**Results for point defects in crystals that contain silicon: maximum atomic spin moment and maximum gap near the Fermi level**

The following table gives the maximum atomic spin moment and maximum gap near the Fermi level for 9 point defects in crystals that contain silicon. The values are results of LDA calculations run in CP2K.

```
crystal    crystal structure                                                                defect  max. spin moment of an atom (μB)  max. gap near the Fermi level (eV)
SnSiO4              I4_1/amd                                          Sn vacancy, cell of 35 atoms                             0.000                                2.62
Si2GeO6                   C2                                            Ga-doped, cell of 36 atoms                             0.169                                4.76
Zr2SiGeO8              P-4m2                                            Al-doped, cell of 24 atoms                             0.181                                4.59
SiGeO4                   I-4  Al-doped, +2.25% biaxial strain in the (001) plane, cell of 24 atoms                             0.224                                4.92
SiGeN2O                   Cm                   N vacancy (next to 2 Ge and 1 Si), cell of 29 atoms                             0.308                                1.27
Si3GeO8                 Immm                                            Sb-doped, cell of 48 atoms                             0.561                                2.31
Si5GeN8                  I-4                            Si vacancy (site 2 of 2), cell of 55 atoms                             0.563                                2.98
Si2GeN4               P2_1/m                                             C-doped, cell of 28 atoms                             0.697                                2.77
TiSi2O6                 C222                                          Ti vacancy, cell of 35 atoms                             0.909                                3.09
```

The largest maximum atomic spin moment in the table belongs to the Ti vacancy in TiSi2O6 (0.909 μB), whereas the smallest maximum atomic spin moment is found for the Sn vacancy in SnSiO4 (0.000 μB). Comparing the columns for maximum gap near the Fermi level and maximum atomic spin moment reveals no consistent trend.